I ran 15 arsenic-doped crystals that contain selenium through MACE at the MACE-MPA-0+D3(BJ) level. The table gives their substitution energy and distance to the site's neighbours.

```json
[
  {"crystal": "Hf2SeS3", "crystal structure": "P3m1", "defect": "As-doped, cell of 24 atoms", "substitution energy (eV)": 2.47, "mean distance to neighbours (Å)": 2.636},
  {"crystal": "HfSe2", "crystal structure": "CdI2 type", "defect": "As-doped, cell of 27 atoms", "substitution energy (eV)": 1.95, "mean distance to neighbours (Å)": 2.621},
  {"crystal": "HfSnSe3S", "crystal structure": "P3m1", "defect": "As-doped, cell of 24 atoms", "substitution energy (eV)": 1.80, "mean distance to neighbours (Å)": 2.634},
  {"crystal": "ZnCdSeS", "crystal structure": "Pmm2", "defect": "As-doped, cell of 32 atoms", "substitution energy (eV)": 1.78, "mean distance to neighbours (Å)": 2.478},
  {"crystal": "Mg2GaCuSe4", "crystal structure": "I-42m", "defect": "As-doped, cell of 40 atoms", "substitution energy (eV)": 1.64, "mean distance to neighbours (Å)": 2.439},
  {"crystal": "GaIn7TeSe7", "crystal structure": "P3m1", "defect": "As-doped, cell of 64 atoms", "substitution energy (eV)": 1.45, "mean distance to neighbours (Å)": 2.609},
  {"crystal": "MoTeSe", "crystal structure": "P-6m2", "defect": "As-doped, cell of 24 atoms", "substitution energy (eV)": 1.28, "mean distance to neighbours (Å)": 2.552},
  {"crystal": "Cd3TeSe2", "crystal structure": "P3m1", "defect": "As-doped, cell of 54 atoms", "substitution energy (eV)": 1.28, "mean distance to neighbours (Å)": 2.585},
  {"crystal": "MoSeS", "crystal structure": "P-6m2", "defect": "As-doped, cell of 36 atoms", "substitution energy (eV)": 1.27, "mean distance to neighbours (Å)": 2.539},
  {"crystal": "Ga2In2TeSe3", "crystal structure": "P3m1", "defect": "As-doped, cell of 32 atoms", "substitution energy (eV)": 1.26, "mean distance to neighbours (Å)": 2.595},
  {"crystal": "W2SeS3", "crystal structure": "P-3m1", "defect": "As-doped, cell of 36 atoms", "substitution energy (eV)": 1.09, "mean distance to neighbours (Å)": 2.568},
  {"crystal": "Sb4Se3S3", "crystal structure": "Pmc2_1", "defect": "As-doped, cell of 40 atoms", "substitution energy (eV)": 1.09, "mean distance to neighbours (Å)": 2.937},
  {"crystal": "CdCu2GeSe4", "crystal structure": "I-42m", "defect": "As-doped, cell of 32 atoms", "substitution energy (eV)": 0.96, "mean distance to neighbours (Å)": 2.413},
  {"crystal": "Sb2Te2Se", "crystal structure": "R-3m", "defect": "As-doped, cell of 65 atoms", "substitution energy (eV)": 0.94, "mean distance to neighbours (Å)": 2.931},
  {"crystal": "Cd5TeSeS3", "crystal structure": "R3m", "defect": "As-doped, cell of 40 atoms", "substitution energy (eV)": 0.81, "mean distance to neighbours (Å)": 2.573}
]
```

The largest distance to the site's neighbours in the table belongs to As-doped Sb4Se3S3 (2.937 Å). The smallest belongs to As-doped CdCu2GeSe4 (2.413 Å). Sorting by distance to the site's neighbours doesn't put the substitution energies in any clear order. Group the crystals by whether they contain cadmium. The 4 that do have a mean distance to the site's neighbours of 2.512 Å. The others come to 2.642 Å.